### Mean nearest-neighbour distance, formation energy and density of states near the Fermi level across crystals of space group P4mm that contain germanium

Below are 7 crystals of space group P4mm that contain germanium. For each one, the table shows the mean nearest-neighbour distance, formation energy and density of states near the Fermi level that come out of our LAK calculations in VASP. We cannot tell from calculations of this kind whether each crystal here can actually be made, and some are known only on paper.

```
crystal    mean nearest-neighbour distance (Å)  formation energy (eV/atom)  DOS within 0.2 eV of the Fermi level (states/eV per atom)
ZrTaV2Ge2                                2.644                     -0.5545                                                      0.376
HfTaV2Ge2                                2.636                     -0.5275                                                      0.351
TiTaV2Ge2                                2.606                     -0.5011                                                      0.382
TaV2MoGe2                                2.595                     -0.2731                                                      0.669
IrRuSiGe                                 2.563                     -0.2350                                                      0.420
CoPtSiGe                                 2.381                     -0.0766                                                      0.590
CoPdSiGe                                 2.397                      0.0122                                                      0.530
```

Of all these crystals, CoPtSiGe shows the smallest mean nearest-neighbour distance at 2.381 Å, while ZrTaV2Ge2 reaches 2.644 Å, the largest mean nearest-neighbour distance here. Mean nearest-neighbour distance and formation energy tend to pull in opposite directions here: a larger mean nearest-neighbour distance usually comes with a lower formation energy. Compare CoPdSiGe with CoPtSiGe. With 2.397 Å against 2.381 Å, CoPdSiGe has the larger mean nearest-neighbour distance, yet its formation energy of 0.0122 eV/atom comes out higher than the -0.0766 eV/atom we find for CoPtSiGe. We change a single element down the group, and the mean nearest-neighbour distance follows no single direction: TiTaV2Ge2 2.606 Å, ZrTaV2Ge2 2.644 Å, HfTaV2Ge2 2.636 Å.